With HSE06@PBE in GPAW, we calculate the maximum atomic spin moment and gap between filled and empty levels of 11 point defects in crystals that contain calcium and list them below. Before these calculations, we relax the crystal structures with PBEsol.

```
crystal     crystal structure                                                                 defect  max. spin moment of an atom (μB)  gap between filled and empty levels (eV)
CaMgS2                   R-3m                                             In-doped, cell of 28 atoms                               0.2                                     0.730
CaB2H8                 P4_2/m                                                               12.5% Zn                               0.1                                     1.070
CaH2CClO3                C2/m                                      Li interstitial, cell of 33 atoms                               0.1                                     1.113
CaPbF4                 P2_1/m                                                                6.25% O                               0.2                                     1.377
CaH12Br2O6               P321                                      Br interstitial, cell of 43 atoms                               0.3                                     1.535
CaZrTa2O8                  C2                                             Mo-doped, cell of 24 atoms                               0.8                                     1.836
CaSiO3                    P-1                                              B-doped, cell of 30 atoms                               0.3                                     2.213
Sr2CaTeO6              P2_1/c                                                                4.17% N                               0.3                                     2.315
CaCl2                    Pnnm                                                                6.25% S                               0.5                                     2.385
CaCN2                    R-3m  C vacancy, −0.5% biaxial strain in the (0001) plane, cell of 31 atoms                               0.3                                     2.421
SrCaF4                   R-3m                                       F interstitial, cell of 25 atoms                               0.4                                     2.558
```

Of all entries, the F interstitial in SrCaF4 shows the largest gap between filled and empty levels (2.558 eV), while In-doped CaMgS2 shows the smallest gap between filled and empty levels (0.730 eV). Where the gap between filled and empty levels is larger, the maximum atomic spin moment tends to be larger too. The tendency fails for the C vacancy in CaCN2 against Mo-doped CaZrTa2O8: the gap between filled and empty levels of the C vacancy in CaCN2 is larger (2.421 eV versus 1.836 eV), and still its maximum atomic spin moment is smaller (0.3 μB versus 0.8 μB). Splitting the table, we find a mean gap between filled and empty levels of 1.239 eV among the 3 crystals that contain hydrogen and 1.979 eV among the remaining ones.